# Calculated density, elastic constant C12 and elastic constant C11 for crystals of the Cu3Au type

PW91 calculations in SIESTA 5.4.2 gave the density, elastic constant C12 and elastic constant C11 listed here for 17 crystals of the Cu3Au type.

| crystal | density (g/cm³) | C12 (GPa) | C11 (GPa) |
|---|---|---|---|
| TaRu3 | 13.486 | 230 | 399.28 |
| TaIr3 | 20.828 | 228 | 517.69 |
| TaCo3 | 12.422 | 194 | 374.28 |
| ZnPt3 | 17.779 | 184 | 262.38 |
| Ni3Si | 7.866 | 181 | 339.96 |
| AgPt3 | 17.942 | 172 | 245.32 |
| Mn3Si | 6.885 | 171 | 189.17 |
| Pt3Pb | 18.409 | 150 | 211.60 |
| LiPt3 | 16.832 | 148 | 256.48 |
| NiCu3 | 8.993 | 148 | 185.89 |
| Cu3Pd | 9.672 | 143 | 193.20 |
| Cu3Pt | 12.376 | 142 | 199.03 |
| TaAg3 | 11.664 | 136 | 133.99 |
| Ti3Au | 8.366 | 119 | 161.32 |
| LuIn3 | 8.791 | 41 | 82.51 |
| ScIn3 | 6.901 | 41 | 85.77 |
| YIn3 | 7.139 | 39 | 84.54 |

In most cases, a crystal with a higher density also has a higher elastic constant C11. Compare Pt3Pb and TaCo3: the density of Pt3Pb is higher (18.409 g/cm³ against 12.422 g/cm³), but its elastic constant C11 is lower (211.60 GPa against 374.28 GPa). With 12.422 g/cm³ and 12.376 g/cm³, TaCo3 and Cu3Pt are close in density, while their elastic constant C11 is clearly apart (374.28 GPa and 199.03 GPa). Volumes from PW91 tend to be slightly too large, which makes the densities slightly too low.